The table lists the effective electron mass, band gap and mean nearest-neighbour distance of 9 crystals of space group I-4. All values were calculated with PBEsol in SIESTA.

| crystal | electron mass (mₑ) | band gap (eV) | mean nearest-neighbour distance (Å) |
|---|---|---|---|
| Ga2HgSe4 | 0.101 | 1.00 | 2.472 |
| AgGeBO4 | 0.373 | 1.48 | 1.648 |
| GaCuSiSe4 | 0.180 | 1.40 | 2.354 |
| TiSnS4 | 0.616 | 0.76 | 2.297 |
| GaAgSiSe4 | 0.184 | 1.60 | 2.380 |
| ScNbS4 | 1.559 | 1.60 | 2.308 |
| LiSnBO4 | 0.551 | 2.65 | 1.624 |
| LiGa2AgSe4 | 0.141 | 1.26 | 2.474 |
| Mg5Te4Se | 0.167 | 2.35 | 2.702 |

- In this table, the mean nearest-neighbour distance of Mg5Te4Se is the largest, at 2.702 Å. That of LiSnBO4 is the smallest, at 1.624 Å.
- The mean nearest-neighbour distance and the effective electron mass tend to move in opposite directions. A larger mean nearest-neighbour distance usually goes with a smaller effective electron mass.
- An exception is ScNbS4. Its mean nearest-neighbour distance of 2.308 Å is larger than the 1.648 Å of AgGeBO4. Its effective electron mass of 1.559 mₑ is larger than the 0.373 mₑ of AgGeBO4.
- With 2.297 Å and 2.308 Å, TiSnS4 and ScNbS4 hardly differ in mean nearest-neighbour distance. In effective electron mass they clearly do, with 0.616 mₑ and 1.559 mₑ.

The calculations say nothing about whether these crystals can be made. Some of them exist only on paper.